This page collects calculated ionisation energy, minimum direct gap and electron affinity for 9 sheets that contain hafnium. The calculations were carried out in VASP at the r2SCAN level. The calculations were done on structures that had previously been relaxed with PBE+D3(BJ).

```
crystal,form,ionisation energy (eV),minimum direct gap (eV),electron affinity (eV)
HfIN,2 layers,5.2,2.52,4.0
HfS3,single layer,6.2,1.52,4.8
HfSe2,3 layers,5.8,1.72,5.1
ZrHf2Se3S3,single layer,6.0,1.07,5.1
HfS2,single layer,6.7,2.42,5.1
ZrHf2S6,2 layers,6.7,1.52,5.3
Hf2TiSe6,2 layers,5.5,0.20,5.4
Hf3TiS8,3 layers,6.5,0.88,5.6
Hf2TiSnS8,single layer,6.7,1.13,5.7
```

The minimum direct gap of HfIN, 2.52 eV, is the largest value in the table. At the other end, 0.20 eV is obtained for Hf2TiSe6. A tendency can be seen for the electron affinity to be smaller in crystals whose minimum direct gap is larger. This does not hold for every pair. HfS2 has a larger minimum direct gap than HfS3 (2.42 eV against 1.52 eV), but a larger electron affinity (5.1 eV against 4.8 eV). Likewise, ZrHf2S6 is found to have a larger minimum direct gap than ZrHf2Se3S3 (1.52 eV and 1.07 eV, respectively), yet an electron affinity that is larger (5.3 eV and 5.1 eV). Averaged over the 3 crystals that contain titanium, the minimum direct gap is 0.74 eV. For the remaining crystals, the average is 1.79 eV.